Below you will find 9 crystals of space group Amm2. Their minimum direct gap, density and volume per atom were calculated with PBEsol, and VASP 6.6.1 was the program used. Unlike the other columns, the mean atomic mass comes from the formula alone, not from the calculations.

```
crystal       minimum direct gap (eV)  density (g/cm³)  mean atomic mass (u)  volume per atom (Å³)
NaLi2S3                         1.533            1.998                    22                18.427
Na2LiS3                         1.574            2.055                    25                20.084
K3Ta2NbB2O12                    2.508            4.968                    39                13.131
MgZn2CdO4                       0.662            5.111                    41                13.462
CeZr3O8                         2.118            6.484                    45                11.563
HfSn3O8                         1.687            8.111                    55                11.304
Al2GaInAs3P                     0.483            4.378                    62                23.431
MgPbO2                          1.244            7.735                    66                14.143
La4Se3O4                        1.183            6.337                    78                20.404
```

Looking down the column, K3Ta2NbB2O12 has the largest minimum direct gap in the table (2.508 eV), while Al2GaInAs3P has the smallest (0.483 eV). Next, compare minimum direct gap and volume per atom. In this table, a larger minimum direct gap usually goes along with a smaller volume per atom. Looking closely, Na2LiS3 and MgZn2CdO4 do not fit the pattern. The minimum direct gap is 1.574 eV for Na2LiS3 and 0.662 eV for MgZn2CdO4, while the volume per atom is 20.084 Å³ for Na2LiS3 and 13.462 Å³ for MgZn2CdO4, so the volume per atom of Na2LiS3 is larger. Remember that some of these crystals exist only on paper, and calculations of this kind do not show whether all of them can be made.